# Table of band gap, longitudinal speed of sound, transverse speed of sound and lattice parameter c for crystals of space group C2/m that contain tellurium

Values of band gap, longitudinal speed of sound, transverse speed of sound and lattice parameter c for 8 crystals of space group C2/m that contain tellurium. They were calculated in VASP 6.6.1 with PBEsol.

```
crystal      band gap (eV)  longitudinal speed of sound (km/s)  transverse speed of sound (km/s)   c (Å)
Mg6Te4SeS              0.4                               4.780                              2.83  6.9982
Ca2Mg4Te3S3            1.4                               4.531                              2.64  7.1899
Pb4TeSe2S              0.3                               3.306                              1.86  7.4969
Pb4Te2SeS              0.4                               3.273                              1.86  7.6191
K3La2YTe6              1.4                               3.230                              1.85  8.5096
K2LaAlTe4              0.3                               3.291                              1.85  7.7339
BiTeSe                 0.0                               2.537                              1.35  5.8369
KHgTe                  0.4                               2.261                              1.08  7.5514
```

Mg6Te4SeS has the highest transverse speed of sound in the table, 2.83 km/s. KHgTe has the lowest transverse speed of sound, 1.08 km/s. The longitudinal speed of sound follows the transverse speed of sound in most cases. A higher transverse speed of sound tends to mean a higher longitudinal speed of sound. Pb4Te2SeS goes against this: its transverse speed of sound is higher than that of K2LaAlTe4 (1.86 km/s against 1.85 km/s), yet its longitudinal speed of sound is lower (3.273 km/s against 3.291 km/s). Mean transverse speed of sound: 2.30 km/s for the 4 crystals that contain sulfur, 1.53 km/s for the rest.